**Survey of band gaps across crystals of two elements**

Calculations with TASK in GPAW give the band gaps of 6 crystals of two elements. The table collects the results. The geometries were not relaxed with the same method. They had been relaxed with r2SCAN+rVV10 in advance. Unlike the other columns, the mean atomic mass requires no calculation. The formula determines it.

```
crystal            mean atomic mass (u)  band gap (eV)
PbO (zinc blende)                111.60          1.424
WSe2 (P6_3/mmc)                  113.93          1.402
CaO (rock salt)                   28.04          5.253
Sn3O4 (P2_1/c)                    60.02          2.810
PbO (wurtzite)                   111.60          2.591
GeSe (Pnma)                       75.80          1.432
```

- At the top of the range lies CaO, with a band gap of 5.253 eV. At the bottom lies WSe2, with 1.402 eV.
- On the whole, the band gap is smaller where the mean atomic mass is higher. This is a tendency, not a law.
- Compare PbO (wurtzite) and GeSe. The mean atomic mass of PbO (wurtzite) is higher, at 111.60 u against 75.80 u. Yet its band gap is larger: 2.591 eV against 1.432 eV.